Table of mean nearest-neighbour distance and band gap for crystals that contain sulfur

The following table holds results for 13 crystals that contain sulfur, namely their mean nearest-neighbour distance and band gap. These were computed with PW91 in Quantum ESPRESSO 7.5. No calculation is involved in the mean atomic mass, which is obtained from the formula.

```
crystal,mean nearest-neighbour distance (Å),band gap (eV),mean atomic mass (u)
Hg2SeS (P3m1),2.627,0.000,128.1
CsLuS2 (P6_3/mmc),2.905,2.236,93.0
AgGaS2 (I-42d),2.379,0.871,60.4
PtS2 (Pa-3),2.425,0.000,86.4
Hg2TeS (P3m1),2.668,0.000,140.2
IrS2 (Pa-3),2.372,0.000,85.4
Cd2SeS (P3m1),2.598,0.618,84.0
Pb2SeS (Pmm2),2.971,0.463,131.4
Cd2TeS (P3m1),2.640,0.000,96.1
Cd2Hg2SeS3 (P3m1),2.596,0.000,100.1
Pb2SeS (R-3m),3.031,0.443,131.4
Cd2Pb2SeS3 (P3m1),2.689,1.144,101.8
Mg2TeS (P3m1),2.554,1.493,52.1
```

In this table, a larger mean nearest-neighbour distance mostly goes along with a higher mean atomic mass. This does not hold for CsLuS2 and Hg2SeS. Although CsLuS2 has the larger mean nearest-neighbour distance of the two (2.905 Å against 2.627 Å), its mean atomic mass is lower, at 93.0 u against 128.1 u. For Hg2TeS the mean nearest-neighbour distance is 2.668 Å, and for Cd2Pb2SeS3 it is 2.689 Å, which is almost the same. The mean atomic mass, on the other hand, is 140.2 u for Hg2TeS and 101.8 u for Cd2Pb2SeS3.